# Distance to the site's neighbours and maximum gap near the Fermi level of point defects in crystals that contain copper

Table below has 12 point defects in crystals that contain copper. Columns: distance to the site's neighbours and maximum gap near the Fermi level. All values calculated with PBEsol in the unnamed code.

| crystal | crystal structure | defect | mean distance to neighbours (Å) | max. gap near the Fermi level (eV) |
|---|---|---|---|---|
| GaCuO2 | Pna2_1 | 12.5% Al | 1.7828 | 0.215 |
| GaCuSe2 | I-42d | C-doped, cell of 40 atoms | 1.9289 | 0.225 |
| CuInS2 | I-42d | 12.5% Li | 2.3920 | 0.259 |
| ZnCu2SiSe4 | Pmn2_1 | 12.5% Cd | 2.6172 | 0.467 |
| Cu2O | Pn-3m | 3.12% Be | 1.5262 | 0.469 |
| Cu2WP2Cl2 | – | Ta-doped, sheet, cell of 28 atoms | 2.3254 | 0.520 |
| CuIrGeS4 | Imma | Al-doped, cell of 28 atoms | 2.3879 | 0.608 |
| AlCuSe2 | I-42d | Cd-doped, cell of 40 atoms | 2.6311 | 0.770 |
| ScIn2Cu3O6 | C2/m | Cl-doped, cell of 36 atoms | 2.1810 | 0.827 |
| Cu2AgPS4 | Pmn2_1 | Se-doped, cell of 32 atoms | 2.3949 | 0.983 |
| BaCu2O2 | I4_1/amd | Ag-doped, cell of 30 atoms | 2.0610 | 1.307 |
| LaCuO2 | R-3m | 25% Cd | 2.0840 | 1.413 |

Maximum gap near the Fermi level and distance to the site's neighbours do not follow each other here in any clear way.